Calculations with PBE in the unnamed code provided the longitudinal speed of sound and volume per atom of the 15 crystals of space group P4/mmm listed here.

```
crystal    longitudinal speed of sound (km/s)  volume per atom (Å³)
RbKBr2                                  2.635                34.946
MnCdTe2                                 3.501                26.763
Lu2Ga8Cu                                3.789                18.282
InCu2Ag                                 3.823                15.920
Y2ZnPt                                  3.936                22.193
Li6BiAs                                 4.078                16.669
CuSnPF                                  4.551                17.870
BaCa4Si3                                5.133                30.223
ScPb2SbO6                               5.473                13.784
LaHf2CuO6                               5.499                13.800
Ta2SiC                                  5.572                14.148
FeCoNi2                                 6.161                11.096
MnFe6Co                                 6.259                11.369
Nb2SiC                                  7.210                14.193
TiNbC2                                  9.348                10.763
```

As a tendency, the volume per atom is smaller for the crystals with a higher longitudinal speed of sound. The tendency fails for BaCa4Si3 and InCu2Ag. Although BaCa4Si3 has the higher longitudinal speed of sound, 5.133 km/s against 3.823 km/s, its volume per atom of 30.223 Å³ is larger than the 15.920 Å³ of InCu2Ag. Nb2SiC is also an exception: its longitudinal speed of sound is higher than that of ScPb2SbO6 (7.210 km/s against 5.473 km/s), yet its volume per atom is larger (14.193 Å³ against 13.784 Å³). A mean volume per atom of 13.035 Å³ is found for the 3 crystals that contain carbon, against 19.410 Å³ for the remaining ones. RbKBr2 shows the largest volume per atom in the table, 34.946 Å³, while TiNbC2 shows the smallest, 10.763 Å³.